### Calculated density of states near the Fermi level and defect formation energy for point defects in crystals that contain phosphorus

The table below gives the density of states near the Fermi level and defect formation energy of 8 point defects in crystals that contain phosphorus, calculated with LDA in the unnamed code.

| crystal | crystal structure | defect | DOS within 0.4 eV of the Fermi level (states/eV per atom) | defect formation energy (eV) |
|---|---|---|---|---|
| Al2Ga4PN5 | P3m1 | Al vacancy (next to 1 N), cell of 35 atoms | 0.057 | 0.2 |
| Ga5AsP2N2 | R3m | H interstitial, cell of 41 atoms | 0.095 | 0.0 |
| Mg4P2Se | P4/mmm | P vacancy, cell of 27 atoms | 0.243 | 0.3 |
| MnRhP4 | P2/m | H interstitial, cell of 25 atoms | 0.247 | 0.3 |
| MgZn2As2P4 | P-42m | As-on-Mg antisite, cell of 36 atoms | 0.294 | 1.6 |
| BaPtP | P2_13 | Ba vacancy, cell of 23 atoms | 0.384 | 3.1 |
| Nb4P3C | P3m1 | Nb vacancy (site 6 of 8), cell of 47 atoms | 0.447 | 1.9 |
| LiFeP | P4/nmm | Li vacancy, cell of 23 atoms | 0.660 | 1.8 |

At 0.660 states/eV per atom, the density of states near the Fermi level of the Li vacancy in LiFeP exceeds that of every other entry, and at 0.057 states/eV per atom, the density of states near the Fermi level of the Al vacancy in Al2Ga4PN5 is below all the rest. Crystals with a higher defect formation energy tend, on the whole, to have a higher density of states near the Fermi level as well. An exception is the Ba vacancy in BaPtP compared with the Li vacancy in LiFeP: although the defect formation energy of the Ba vacancy in BaPtP is higher (3.1 eV against 1.8 eV), its density of states near the Fermi level is lower (0.384 states/eV per atom against 0.660 states/eV per atom).